## Mean nearest-neighbour distance and elastic constant C44 of crystals of space group P-3m1 that contain selenium

Listed are 10 crystals of space group P-3m1 that contain selenium and their mean nearest-neighbour distance and elastic constant C44. The calculations used LDA and were carried out in SIESTA 5.4.2.

```json
[
  {"crystal": "Pb3Te2Se", "mean nearest-neighbour distance (Å)": 3.13, "C44 (GPa)": 50},
  {"crystal": "Sn3Te2Se", "mean nearest-neighbour distance (Å)": 3.07, "C44 (GPa)": 54},
  {"crystal": "Pb3SeS2", "mean nearest-neighbour distance (Å)": 2.96, "C44 (GPa)": 55},
  {"crystal": "Ge2Bi2Se5", "mean nearest-neighbour distance (Å)": 2.83, "C44 (GPa)": 46},
  {"crystal": "Cd3SeS2", "mean nearest-neighbour distance (Å)": 2.70, "C44 (GPa)": 48},
  {"crystal": "Ge3SeS2", "mean nearest-neighbour distance (Å)": 2.70, "C44 (GPa)": 78},
  {"crystal": "Ga2Ge2Se5", "mean nearest-neighbour distance (Å)": 2.64, "C44 (GPa)": 6},
  {"crystal": "ZrTiSe4", "mean nearest-neighbour distance (Å)": 2.60, "C44 (GPa)": 20},
  {"crystal": "In2SeS", "mean nearest-neighbour distance (Å)": 2.58, "C44 (GPa)": 11},
  {"crystal": "ReSeS", "mean nearest-neighbour distance (Å)": 2.42, "C44 (GPa)": 19}
]
```

Among these crystals, Ge3SeS2 has the highest elastic constant C44 (78 GPa) and Ga2Ge2Se5 the lowest elastic constant C44 (6 GPa). Crystals with a larger mean nearest-neighbour distance tend to have a higher elastic constant C44 as well. Not every crystal fits. Pb3Te2Se has the larger mean nearest-neighbour distance (3.13 Å, against 2.70 Å for Ge3SeS2) but the lower elastic constant C44 (50 GPa, against 78 GPa).